We calculate the formation energy and lattice parameter a of 14 crystals of space group I-42m that contain tellurium. We use r2SCAN and run the calculations in VASP. The table below shows the results. Mean atomic mass is a property of the formula. It is not an output of the calculations.

```json
[
  {"crystal": "Zn4Te3Se", "formation energy (eV/atom)": -0.626, "a (Å)": 6.00, "mean atomic mass (u)": 90},
  {"crystal": "AlGaIn2Te4", "formation energy (eV/atom)": -0.411, "a (Å)": 8.58, "mean atomic mass (u)": 105},
  {"crystal": "TiCu2HgTe4", "formation energy (eV/atom)": -0.318, "a (Å)": 6.15, "mean atomic mass (u)": 111},
  {"crystal": "GaAgHg2Te4", "formation energy (eV/atom)": -0.266, "a (Å)": 6.46, "mean atomic mass (u)": 136},
  {"crystal": "ZnCu2GeTe4", "formation energy (eV/atom)": -0.235, "a (Å)": 6.03, "mean atomic mass (u)": 97},
  {"crystal": "CdCu2GeTe4", "formation energy (eV/atom)": -0.234, "a (Å)": 6.18, "mean atomic mass (u)": 103},
  {"crystal": "CdAg2GeTe4", "formation energy (eV/atom)": -0.211, "a (Å)": 6.36, "mean atomic mass (u)": 114},
  {"crystal": "Hg4Te3Se", "formation energy (eV/atom)": -0.202, "a (Å)": 6.48, "mean atomic mass (u)": 158},
  {"crystal": "CdAu2GeTe4", "formation energy (eV/atom)": -0.155, "a (Å)": 6.37, "mean atomic mass (u)": 136},
  {"crystal": "NbCu3Te4", "formation energy (eV/atom)": -0.155, "a (Å)": 6.02, "mean atomic mass (u)": 99},
  {"crystal": "Cu2HgGeTe4", "formation energy (eV/atom)": -0.153, "a (Å)": 6.19, "mean atomic mass (u)": 114},
  {"crystal": "CoCu2GeTe4", "formation energy (eV/atom)": -0.113, "a (Å)": 5.97, "mean atomic mass (u)": 96},
  {"crystal": "Cu3PTe4", "formation energy (eV/atom)": -0.044, "a (Å)": 5.93, "mean atomic mass (u)": 92},
  {"crystal": "Ag3PTe4", "formation energy (eV/atom)": 0.002, "a (Å)": 6.35, "mean atomic mass (u)": 108}
]
```

The table shows a trend. The lattice parameter a is usually larger in crystals whose mean atomic mass is higher. An exception is CdAg2GeTe4 against AlGaIn2Te4. Its mean atomic mass is higher (114 u against 105 u), yet its lattice parameter a is smaller (6.36 Å against 8.58 Å). Go down the group in the series CdCu2GeTe4 6.18 Å, CdAg2GeTe4 6.36 Å, CdAu2GeTe4 6.37 Å. The lattice parameter a goes up step by step.